Using GPAW and r2SCAN+D3(BJ), we calculated the electron affinity, minimum direct gap and mean nearest-neighbour distance for 11 sheets that contain chlorine, and the table shows the results.

```
crystal	form	electron affinity (eV)	minimum direct gap (eV)	mean nearest-neighbour distance (Å)
MgCl2	single layer	1.56	7.1	2.500
BeCl2	2 layers	1.50	6.9	2.256
AlCl3	2 layers	2.15	6.1	2.323
CaMg2Cl6	2 layers	2.45	6.1	2.523
Mg3ICl5	2 layers	1.83	5.7	2.542
YCl3	2 layers	3.31	5.4	2.639
CaZnCl4	single layer	3.43	5.0	2.517
CaCdCl4	single layer	3.58	4.9	2.662
CdCl2	turned 180°, Cl over Cd	3.86	4.5	2.638
BiClO	2 layers	4.65	3.7	2.559
GaTeCl	single layer	4.15	2.9	2.336
```

BiClO has the largest electron affinity in the table, at 4.65 eV, and BeCl2 the smallest, at 1.50 eV. The electron affinity generally moves against the minimum direct gap. Crystals with a larger minimum direct gap mostly show a smaller electron affinity, even if not all of them do.

Compare CaMg2Cl6 with Mg3ICl5. CaMg2Cl6 has a larger minimum direct gap, 6.1 eV against 5.7 eV, and still its electron affinity, at 2.45 eV, is larger than that of Mg3ICl5, at 1.83 eV. Split the table in two. The 3 crystals that contain magnesium average 1.95 eV in electron affinity, the others 3.33 eV.